**Computed lattice parameter b and Drude plasma energy of crystals of space group Immm that contain boron**

The table lists the lattice parameter b and Drude plasma energy of 6 crystals of space group Immm that contain boron, calculated with PBEsol in GPAW 26.7.0.

| crystal | b (Å) | Drude plasma energy (eV) |
|---|---|---|
| CrMoB4 | 5.19 | 5.298 |
| NbVB4 | 5.27 | 6.197 |
| HfNbB4 | 5.38 | 6.639 |
| LuTiB4 | 5.39 | 5.134 |
| ZrNbB4 | 5.41 | 6.640 |
| ScHfB4 | 5.42 | 5.395 |

Sorting by Drude plasma energy does not produce any recognizable order in the lattice parameter b. Of the crystals in the table, ZrNbB4 has the highest Drude plasma energy, at 6.640 eV, and LuTiB4 has the lowest Drude plasma energy, at 5.134 eV.